### Crystals of space group P6_3/mcm: lattice parameter c and volume per atom

For 7 crystals of space group P6_3/mcm, the lattice parameter c and volume per atom were calculated with r2SCAN. The calculations were run in the unnamed plane-wave code, and the results are collected in the table.

```
crystal	c (Å)	volume per atom (Å³)
La5Pb3Cl	6.983	31.89
Th5Sn3	6.482	31.34
Zr5CuPb3	5.934	21.85
Hf5CuSn3	5.799	20.37
Ta5Ge3	5.299	16.60
Ta5Si3	5.237	15.91
Ta5C3	5.085	12.46
```

For La5Pb3Cl, a lattice parameter c of 6.983 Å is calculated, which is the largest in the table. The smallest lattice parameter c is that of Ta5C3, 5.085 Å. Sorted by volume per atom or by lattice parameter c, the crystals stand in exactly the same order.